The table below lists the outward shift of the neighbours, maximum gap near the Fermi level, maximum atomic spin moment and maximum shift of a host atom of 13 chlorine vacancies in crystals that contain chlorine, calculated at the PBEsol level with VASP.

```json
[
  {"crystal": "Cs2Ge2Br3Cl3", "crystal structure": "Cm", "defect": "Cl vacancy (1-fold site), cell of 29 atoms", "mean outward shift of neighbours (Å)": -0.574, "max. gap near the Fermi level (eV)": 0.5, "max. spin moment of an atom (μB)": 0.284, "max. shift of a host atom (Å)": 0.58},
  {"crystal": "MgCdCl4", "crystal structure": "–", "defect": "Cl vacancy (next to 1 Cd and 2 Mg), sheet, cell of 23 atoms", "mean outward shift of neighbours (Å)": 0.003, "max. gap near the Fermi level (eV)": 2.7, "max. spin moment of an atom (μB)": 0.245, "max. shift of a host atom (Å)": 0.51},
  {"crystal": "CaH2CClO3", "crystal structure": "C2/m", "defect": "Cl vacancy, cell of 31 atoms", "mean outward shift of neighbours (Å)": 0.158, "max. gap near the Fermi level (eV)": 3.2, "max. spin moment of an atom (μB)": 0.096, "max. shift of a host atom (Å)": 0.25},
  {"crystal": "AlCl3", "crystal structure": "–", "defect": "Cl vacancy, sheet, cell of 31 atoms", "mean outward shift of neighbours (Å)": -0.013, "max. gap near the Fermi level (eV)": 2.9, "max. spin moment of an atom (μB)": 0.087, "max. shift of a host atom (Å)": 0.25},
  {"crystal": "K2PtCl6", "crystal structure": "Fm-3m", "defect": "Cl vacancy, cell of 35 atoms", "mean outward shift of neighbours (Å)": -0.080, "max. gap near the Fermi level (eV)": 0.5, "max. spin moment of an atom (μB)": 0.468, "max. shift of a host atom (Å)": 0.21},
  {"crystal": "Li6MgCl8", "crystal structure": "Fm-3m", "defect": "Cl vacancy (5-fold site), cell of 29 atoms", "mean outward shift of neighbours (Å)": -0.002, "max. gap near the Fermi level (eV)": 3.5, "max. spin moment of an atom (μB)": 0.058, "max. shift of a host atom (Å)": 0.16},
  {"crystal": "YClO", "crystal structure": "P4/nmm", "defect": "Cl vacancy, cell of 23 atoms", "mean outward shift of neighbours (Å)": -0.032, "max. gap near the Fermi level (eV)": 3.3, "max. spin moment of an atom (μB)": 0.068, "max. shift of a host atom (Å)": 0.15},
  {"crystal": "CaCl2", "crystal structure": "Pnnm", "defect": "Cl vacancy, cell of 23 atoms", "mean outward shift of neighbours (Å)": -0.093, "max. gap near the Fermi level (eV)": 3.8, "max. spin moment of an atom (μB)": 0.051, "max. shift of a host atom (Å)": 0.14},
  {"crystal": "K5ICl4", "crystal structure": "R-3m", "defect": "Cl vacancy (site 1 of 2), cell of 29 atoms", "mean outward shift of neighbours (Å)": 0.052, "max. gap near the Fermi level (eV)": 2.5, "max. spin moment of an atom (μB)": 0.010, "max. shift of a host atom (Å)": 0.06},
  {"crystal": "BaCl2", "crystal structure": "Pnma", "defect": "Cl vacancy (3-fold site), cell of 23 atoms", "mean outward shift of neighbours (Å)": 0.028, "max. gap near the Fermi level (eV)": 4.0, "max. spin moment of an atom (μB)": 0.021, "max. shift of a host atom (Å)": 0.05},
  {"crystal": "RbCl", "crystal structure": "rock salt", "defect": "Cl vacancy, cell of 31 atoms", "mean outward shift of neighbours (Å)": 0.034, "max. gap near the Fermi level (eV)": 4.1, "max. spin moment of an atom (μB)": 0.011, "max. shift of a host atom (Å)": 0.03},
  {"crystal": "Sc2BiClO4", "crystal structure": "P4/mmm", "defect": "Cl vacancy, cell of 31 atoms", "mean outward shift of neighbours (Å)": 0.001, "max. gap near the Fermi level (eV)": 1.3, "max. spin moment of an atom (μB)": 0.170, "max. shift of a host atom (Å)": 0.02},
  {"crystal": "NaCl", "crystal structure": "rock salt", "defect": "Cl vacancy, cell of 31 atoms", "mean outward shift of neighbours (Å)": -0.005, "max. gap near the Fermi level (eV)": 3.9, "max. spin moment of an atom (μB)": 0.012, "max. shift of a host atom (Å)": 0.00}
]
```

Crystals whose maximum gap near the Fermi level is larger mostly show a smaller maximum atomic spin moment. Compare the Cl vacancy in Li6MgCl8 with the Cl vacancy in K5ICl4: maximum gap near the Fermi level 3.5 eV against 2.5 eV, maximum atomic spin moment 0.058 μB against 0.010 μB. Here the larger maximum gap near the Fermi level comes with a larger maximum atomic spin moment, contrary to the tendency.